## Surface energy, mean nearest-neighbour distance and work function of films with (0001) faces

The table below lists the surface energy, mean nearest-neighbour distance and work function of 11 films with (0001) faces, calculated with PBEsol in Quantum ESPRESSO.

```
crystal      crystal structure    film  surface energy (J/m²)  mean nearest-neighbour distance (Å)  work function (eV)
BaPb3(0001)               R-3m  14.2 Å                   0.44                               3.3654                3.21
In(0001)              P6_3/mmc   8.1 Å                   0.39                               3.2702                3.97
Au(0001)              P6_3/mmc  16.7 Å                   0.99                               2.8675                5.38
Te(0001)                P3_121  10.0 Å                   0.50                               2.8138                4.40
ScZn3(0001)           P6_3/mmc   8.6 Å                   1.25                               2.6816                3.99
Tc(0001)                   hcp  17.6 Å                   2.57                               2.5987                4.82
Ru(0001)                   hcp   6.4 Å                   2.93                               2.5728                5.11
Cu(0001)              P6_3/mmc  14.5 Å                   1.63                               2.5100                4.97
MoSi2(0001)             P6_222   6.6 Å                   2.32                               2.5098                4.24
WSi2(0001)              P6_222   8.8 Å                   2.22                               2.4872                4.36
VAlO3(0001)                R-3  13.6 Å                   1.71                               1.8718                3.45
```

The highest surface energy here is that of Ru(0001), 2.93 J/m², and the lowest is found for In(0001), 0.39 J/m². The surface energy and the mean nearest-neighbour distance broadly move in opposite directions. A crystal with a higher surface energy will usually have a smaller mean nearest-neighbour distance, though not always. The trend does not hold everywhere. Compare Ru(0001) and VAlO3(0001), with a surface energy of 2.93 J/m² and 1.71 J/m² respectively. Although Ru(0001) has the higher surface energy, its mean nearest-neighbour distance of 2.5728 Å is larger than the 1.8718 Å found for VAlO3(0001).